This file covers 14 crystals that contain aluminium. Their effective hole mass and minimum direct gap are results of calculations with PBE in GPAW, not measured values. All calculations start from structures previously relaxed with PBEsol.

| crystal | hole mass (mₑ) | minimum direct gap (eV) |
|---|---|---|
| YAlO3 (cubic perovskite) | 0.743 | 3.5 |
| AlGa2N3 (Cc) | 0.479 | 2.6 |
| Al4GaP5 (I-4) | 0.326 | 2.1 |
| Sc2AlGa3N6 (P3m1) | 0.692 | 1.9 |
| Al5As4P (I-4) | 0.264 | 1.9 |
| Al3Ga2InP6 (Cm) | 0.279 | 1.7 |
| Al5InP6 (Pmm2) | 0.448 | 1.4 |
| Al5InAs6 (Pmm2) | 0.374 | 1.3 |
| AlIn2AsP2 (Imm2) | 0.186 | 1.1 |
| Al3Ga2InAs6 (Cm) | 0.138 | 0.9 |
| AlInAs2 (P-4m2) | 0.122 | 0.7 |
| Al3GaSb2As2 (Pmm2) | 0.151 | 0.6 |
| Al3GaSb2As2 (Cmm2) | 0.174 | 0.5 |
| Al3InSb2As2 (Pmm2) | 0.137 | 0.4 |

Across the table, the effective hole mass mostly rises with the minimum direct gap, though not in every case. The tendency does not hold for Al5As4P and Al5InAs6. Although the minimum direct gap of Al5As4P is larger (1.9 eV compared with 1.3 eV), its effective hole mass, 0.264 mₑ, is smaller than that of Al5InAs6, 0.374 mₑ. The minimum direct gap ranges from 0.4 eV for Al3InSb2As2 to 3.5 eV for YAlO3.